### Sheets that contain selenium: calculated electron affinity, ionisation energy and band gap

For 10 sheets that contain selenium, we calculated the electron affinity, ionisation energy and band gap with vdW-DF-cx, using VASP. The results are collected in the table below. All structures used here were relaxed beforehand with PBE+D3(BJ).

```
crystal           form  electron affinity (eV)  ionisation energy (eV)  band gap (eV)
WMoSe4        4 layers                    4.15                     5.0            0.9
WSe2      single layer                    3.58                     5.2            1.6
Al2TeSe       2 layers                    4.01                     5.4            1.4
Mo2Se3S       2 layers                    4.36                     5.5            1.1
ZrHf2Se6  single layer                    5.15                     5.6            0.4
GeAsSe        3 layers                    4.09                     5.6            1.5
PtSe2     single layer                    4.45                     5.8            1.3
GeSn2Se6      2 layers                    5.63                     5.9            0.2
In2SeS        2 layers                    4.70                     5.9            1.2
SnSe2         2 layers                    5.43                     6.0            0.6
```

Crystals with a larger band gap tend to have a smaller electron affinity, although the trend is not strict. PtSe2 runs against this trend. Its band gap is larger than that of WMoSe4 (1.3 eV against 0.9 eV), yet its electron affinity is larger (4.45 eV against 4.15 eV). Among these crystals, WSe2 has the largest band gap, 1.6 eV, and GeSn2Se6 the smallest, 0.2 eV.